Calculated maximum atomic spin moments (method PBE, code FLEUR MaX-R8.1) are tabulated for 8 crystals that contain chlorine. The crystal structures had been relaxed beforehand with PBEsol. The mean atomic mass follows directly from the composition and is not a calculated quantity.

```
crystal	structure	mean atomic mass (u)	max. spin moment of an atom (μB)
KTiPCl	R3m	38.3	0.7
Eu4Cl5F3	P-43m	70.2	6.8
Eu2Cl3F	Pn-3m	71.5	6.8
PrClO	P4/nmm	64.1	2.0
CsMnCl3	R-3m	58.8	4.4
EuLuCl6	P-6	67.5	6.3
EuCl2	fluorite	74.3	6.8
NiCl	rock salt	47.1	0.9
```

Of the entries, 4 contain europium. Their mean maximum atomic spin moment is 6.7 μB, compared with 2.0 μB for the remainder. A larger maximum atomic spin moment mostly goes with a higher mean atomic mass. Compare CsMnCl3 and PrClO: maximum atomic spin moment 4.4 μB and 2.0 μB, mean atomic mass 58.8 u and 64.1 u. Despite the larger maximum atomic spin moment, CsMnCl3 has the lower mean atomic mass.